For 13 crystals that contain iron, the density of states near the Fermi level, net spin moment per atom and degree of spin polarisation near the Fermi level were calculated with r2SCAN in VASP. The results are listed in the table below.

| crystal | structure | DOS within 0.2 eV of the Fermi level (states/eV per atom) | net moment per atom (μB) | degree of spin polarisation (%) |
|---|---|---|---|---|
| Ba2FeMoO6 | Fm-3m | 0.18 | 0.40 | 100.0 |
| FeRuBi2O6 | C2/m | 0.31 | 0.60 | 88.5 |
| FeCu3Se2S2 | Cmm2 | 0.39 | 0.38 | 86.4 |
| FeCo3Ni | R3m | 0.80 | 1.80 | 67.3 |
| ZnFe6Si | R-3m | 0.88 | 1.84 | 59.6 |
| FeNi | Pmma | 0.55 | 1.81 | 52.6 |
| FeB | Cmcm | 0.48 | 0.96 | 48.9 |
| FeCo2Se4 | C2/m | 0.50 | 0.49 | 39.6 |
| MnFePd6 | P4/mmm | 0.61 | 1.18 | 39.4 |
| FePd2Pt | Heusler | 0.68 | 1.04 | 37.2 |
| FeSi | P6/mmm | 0.58 | 0.74 | 24.8 |
| FeW3 | Fm-3m | 0.55 | 0.54 | 22.1 |
| FeMo | P4/nmm | 0.65 | 1.22 | 13.4 |

Of the crystals listed, ZnFe6Si has the largest net spin moment per atom, 1.84 μB, and FeCu3Se2S2 has the smallest, 0.38 μB. There is a general tendency for the density of states near the Fermi level to be higher where the net spin moment per atom is larger. The tendency does not hold for FeNi and FePd2Pt. The net spin moment per atom of FeNi, 1.81 μB, is larger than that of FePd2Pt, 1.04 μB, but its density of states near the Fermi level, 0.55 states/eV per atom, is lower than the 0.68 states/eV per atom of FePd2Pt. The net spin moment per atom hardly differs between ZnFe6Si and FeNi, 1.84 μB against 1.81 μB, whereas the density of states near the Fermi level differs clearly, 0.88 states/eV per atom against 0.55 states/eV per atom.